Crystals of 5 elements: calculated volume per atom, band gap and density

For 14 crystals of 5 elements, the volume per atom, band gap and density were calculated with r2SCAN using VASP 6.6.1, and the results are collected in the table below. Note on the mean atomic mass: it follows from the composition and is not an output of the calculations.

```json
[
  {"crystal": "Cu2HgSnSe3S", "structure": "Cm", "mean atomic mass (u)": 89.42, "volume per atom (Å³)": 23.825, "band gap (eV)": 0.0, "density (g/cm³)": 6.2},
  {"crystal": "ZrHfNb4C2N4", "structure": "C2/m", "mean atomic mass (u)": 60.12, "volume per atom (Å³)": 11.360, "band gap (eV)": 0.0, "density (g/cm³)": 8.8},
  {"crystal": "BaSrHfNbO6", "structure": "F-43m", "mean atomic mass (u)": 59.23, "volume per atom (Å³)": 13.806, "band gap (eV)": 0.0, "density (g/cm³)": 7.1},
  {"crystal": "AlGaInBiSb4", "structure": "Ama2", "mean atomic mass (u)": 113.44, "volume per atom (Å³)": 34.162, "band gap (eV)": 0.0, "density (g/cm³)": 5.5},
  {"crystal": "AlGa2InPN3", "structure": "Cm", "mean atomic mass (u)": 44.28, "volume per atom (Å³)": 14.191, "band gap (eV)": 0.3, "density (g/cm³)": 5.2},
  {"crystal": "ZnAg2GeSe2S2", "structure": "Fmm2", "mean atomic mass (u)": 71.98, "volume per atom (Å³)": 23.067, "band gap (eV)": 0.4, "density (g/cm³)": 5.2},
  {"crystal": "Mg2ZnCdHg2Te6", "structure": "Pmn2_1", "mean atomic mass (u)": 116.10, "volume per atom (Å³)": 33.664, "band gap (eV)": 1.1, "density (g/cm³)": 5.7},
  {"crystal": "YScAlInN4", "structure": "Pm", "mean atomic mass (u)": 41.46, "volume per atom (Å³)": 12.317, "band gap (eV)": 1.8, "density (g/cm³)": 5.6},
  {"crystal": "Mg2Zn2SiSnO8", "structure": "C2/m", "mean atomic mass (u)": 32.44, "volume per atom (Å³)": 10.761, "band gap (eV)": 2.6, "density (g/cm³)": 5.0},
  {"crystal": "KCdCO3F", "structure": "P-6m2", "mean atomic mass (u)": 32.93, "volume per atom (Å³)": 14.008, "band gap (eV)": 2.6, "density (g/cm³)": 3.9},
  {"crystal": "ZrHfTiSiO8", "structure": "P2", "mean atomic mass (u)": 39.47, "volume per atom (Å³)": 11.926, "band gap (eV)": 3.1, "density (g/cm³)": 5.5},
  {"crystal": "BaWMoPbO8", "structure": "I-4", "mean atomic mass (u)": 62.69, "volume per atom (Å³)": 15.907, "band gap (eV)": 3.9, "density (g/cm³)": 6.5},
  {"crystal": "RbZn2BO3F2", "structure": "R32", "mean atomic mass (u)": 34.78, "volume per atom (Å³)": 16.060, "band gap (eV)": 4.0, "density (g/cm³)": 3.6},
  {"crystal": "Na2H3CO4F", "structure": "P2_1/m", "mean atomic mass (u)": 13.09, "volume per atom (Å³)": 9.604, "band gap (eV)": 5.9, "density (g/cm³)": 2.3}
]
```

As a rule, though not in every case, the band gap is smaller where the mean atomic mass is higher. Compare Mg2ZnCdHg2Te6 with ZrHfNb4C2N4: the former has the higher mean atomic mass, at 116.10 u against 60.12 u, but its band gap of 1.1 eV is larger than the 0.0 eV of ZrHfNb4C2N4. The 3 crystals that contain fluorine have a mean band gap of 4.2 eV, compared with 1.2 eV for the rest.